We report the formation energy, heat capacity at 300 K and elastic constant C13 of 8 crystals that contain tellurium. The values were obtained from PBEsol calculations in Quantum ESPRESSO.

| crystal | formation energy (eV/atom) | isobaric heat capacity at 300 K (J/(K·mol of atoms)) | C13 (GPa) |
|---|---|---|---|
| Al2HgTe4 (I-4) | -0.332 | 23.7 | 25 |
| MgCdTe2 (R3m) | -0.593 | 24.0 | 27 |
| Zn2TeSe (P-4m2) | -0.504 | 24.0 | 46 |
| KLiTe (P4/nmm) | -1.071 | 24.2 | 15 |
| ZnCdTe2 (P-4m2) | -0.368 | 24.3 | 39 |
| HgZnTe2 (P-4m2) | -0.245 | 24.4 | 39 |
| HgCdTe2 (R3m) | -0.243 | 24.5 | 29 |
| KNaTe (P4/nmm) | -0.976 | 25.3 | 13 |

We find no clear link between the heat capacity at 300 K and the elastic constant C13 in this set. Across the table, the heat capacity at 300 K spans from 23.7 J/(K·mol of atoms) for Al2HgTe4 up to 25.3 J/(K·mol of atoms) for KNaTe.